**Calculated values of distance to the site's neighbours and change in volume per atom for platinum-doped crystals**

The table collects the calculated distance to the site's neighbours and change in volume per atom of 7 platinum-doped crystals, obtained with EAM as implemented in LAMMPS 22 Jul 2025.

| crystal | crystal structure | defect | mean distance to neighbours (Å) | change in volume (%) |
|---|---|---|---|---|
| NiCu | WC type | Pt-doped, cell of 36 atoms | 2.5519 | -0.350 |
| FeNi | P4/mmm | Pt-doped, cell of 32 atoms | 2.5403 | -0.327 |
| W | bcc | Pt-doped, cell of 32 atoms | 2.7428 | 0.294 |
| CuAu7 | Fm-3m | Pt-doped, cell of 32 atoms | 2.8602 | 0.539 |
| Co | fcc | Pt-doped, cell of 27 atoms | 2.5361 | 0.768 |
| ZrFe2 | cubic Laves | Pt-doped, cell of 24 atoms | 2.4832 | 1.421 |
| TaCo2 | cubic Laves | Pt-doped, cell of 24 atoms | 2.4489 | 1.597 |

The distance to the site's neighbours is largest for Pt-doped CuAu7 (2.8602 Å) and smallest for Pt-doped TaCo2 (2.4489 Å). In most cases, the change in volume per atom is smaller where the distance to the site's neighbours is larger.

An exception to this tendency is provided by Pt-doped CuAu7 and Pt-doped NiCu: Pt-doped CuAu7 has the larger distance to the site's neighbours of the two (2.8602 Å against 2.5519 Å), yet its change in volume per atom (0.539 %) is larger than that of Pt-doped NiCu (-0.350 %). Despite almost equal distances to the site's neighbours, 2.5403 Å for Pt-doped FeNi and 2.5361 Å for Pt-doped Co, the two differ markedly in change in volume per atom: -0.327 % against 0.768 %.